### Point defects in crystals that contain indium: change in volume per atom and distance to the site's neighbours

The table below lists the change in volume per atom and distance to the site's neighbours of 18 point defects in crystals that contain indium, all calculated with LDA in CP2K.

| crystal | crystal structure | defect | change in volume (%) | mean distance to neighbours (Å) |
|---|---|---|---|---|
| InSb | wurtzite | 12.5% Cd | -0.865 | 2.753 |
| GaIn2SeS3 | P3m1 | Sb-doped, cell of 28 atoms | 1.037 | 2.746 |
| Ga4In3As5P2 | R3m | 20% Te | 5.678 | 2.745 |
| InAlSb2 | R3m | Cd-doped, −1% biaxial strain in the (0001) plane, cell of 28 atoms | 0.065 | 2.737 |
| GaIn3P4 | P-43m | Pb-doped, cell of 32 atoms | 2.681 | 2.642 |
| AlIn2SbAs2 | P3m1 | 12.5% Cd | -0.860 | 2.617 |
| AlGa2In3P6 | P3m1 | 16.7% Ge | 1.428 | 2.613 |
| AlInP2 | P-4m2 | 25% Ge | 2.780 | 2.527 |
| Mg2InCuS4 | I-42m | Cd-doped, cell of 32 atoms | 3.345 | 2.513 |
| Ga2InSb2As | P3m1 | P-doped, cell of 24 atoms | -0.862 | 2.506 |
| AlInSbAs | P3m1 | Zn-doped, cell of 36 atoms | -2.058 | 2.478 |
| AlGaInAs3 | P3m1 | 25% Si | 0.393 | 2.428 |
| AlIn3P3N | Amm2 | 25% Ge | 0.377 | 2.306 |
| AlIn2N3 | P-3m1 | 25% Sn | 2.429 | 2.280 |
| Sc3InN4 | I4/mmm | 25% C | 2.322 | 2.272 |
| Sc2Al2InN5 | R3m | 20% O | -0.104 | 2.200 |
| In6As5N | P31m | Sn-doped, cell of 36 atoms | 0.330 | 2.136 |
| Al5InN6 | P3m1 | 16.7% C | 2.475 | 1.979 |

Of the crystals listed, InSb with 12.5% Cd has the largest distance to the site's neighbours, 2.753 Å, and Al5InN6 with 16.7% C the smallest, 1.979 Å. No clear trend links the distance to the site's neighbours to the change in volume per atom among the entries listed. In distance to the site's neighbours, AlInP2 with 25% Ge and P-doped Ga2InSb2As hardly differ (2.527 Å against 2.506 Å). In change in volume per atom, however, they are well apart, at 2.780 % and -0.862 %. Averaged over the 6 crystals that contain nitrogen, the distance to the site's neighbours is 2.196 Å. For the remaining crystals the mean is 2.609 Å.